### Table of mean nearest-neighbour distance and density for crystals of three elements

This table gives mean nearest-neighbour distance and density for 7 crystals of three elements. The values are not measured. They were calculated with PET-MAD-S 1.6, using UPET.

<table>
<tr><th>crystal</th><th>mean nearest-neighbour distance (Å)</th><th>density (g/cm³)</th></tr>
<tr><td>Sr2PdO3 (Immm)</td><td>2.174</td><td>6.048</td></tr>
<tr><td>AlCuS2 (I-42d)</td><td>2.276</td><td>3.496</td></tr>
<tr><td>NbAgRu2 (Heusler)</td><td>2.695</td><td>11.096</td></tr>
<tr><td>Cu2AgSn (Pm)</td><td>2.671</td><td>9.333</td></tr>
<tr><td>Mg5CdO6 (C2/m)</td><td>2.106</td><td>4.583</td></tr>
<tr><td>IrMoO5 (Pmma)</td><td>1.885</td><td>7.585</td></tr>
<tr><td>B4PN3 (P-43m)</td><td>1.673</td><td>3.247</td></tr>
</table>

The mean nearest-neighbour distance is largest for NbAgRu2, at 2.695 Å, and smallest for B4PN3, at 1.673 Å. Crystals with a higher density mostly have a larger mean nearest-neighbour distance as well. This is a tendency, not a strict rule. IrMoO5 and AlCuS2 do not follow this tendency. IrMoO5 has the higher density (7.585 g/cm³ against 3.496 g/cm³), but its mean nearest-neighbour distance is smaller (1.885 Å against 2.276 Å).